**Table of density, estimated Vickers hardness, longitudinal speed of sound and elastic constant C13: crystals of space group I-4m2 that contain phosphorus**

Here are the density, estimated Vickers hardness, longitudinal speed of sound and elastic constant C13 of 11 crystals of space group I-4m2 that contain phosphorus. None of these values is taken from experiment: each comes from my own PET-MAD-S 1.6 calculation in UPET.

```
crystal	density (g/cm³)	estimated Vickers hardness (GPa)	longitudinal speed of sound (km/s)	C13 (GPa)
In5As4P	5.392	4	4.09	46.8
Ga2InSb2P	5.288	4	4.12	39.4
AlIn2SbP2	4.599	4	4.65	47.6
GaIn2P3	4.562	6	5.09	52.6
Ga2InAsP2	4.730	6	5.02	50.2
Al5As4P	3.447	6	6.02	51.4
Ga5As4P	5.062	6	4.90	46.0
Al2GaAs2P	3.816	6	5.74	50.8
Al2GaAsP2	3.402	7	6.30	54.0
AlB2PN2	3.172	24	11.52	134.7
B3PN2	3.331	32	12.64	200.3
```

Crystals with a higher longitudinal speed of sound mostly have a higher elastic constant C13 as well. I note an exception in Ga2InSb2P and In5As4P: Ga2InSb2P has the higher longitudinal speed of sound (4.12 km/s, against 4.09 km/s for In5As4P), while its elastic constant C13 of 39.4 GPa is lower than the 46.8 GPa of In5As4P.

I find no steady trend in the elastic constant C13 as one element is replaced by the next heavier one in its group: Al5As4P 51.4 GPa, Ga5As4P 46.0 GPa, In5As4P 46.8 GPa. I average the elastic constant C13 separately: 48.8 GPa for the 6 crystals that contain gallium, and 96.2 GPa for the rest. The elastic constant C13 is highest for B3PN2, with 200.3 GPa, and lowest for Ga2InSb2P, with 39.4 GPa.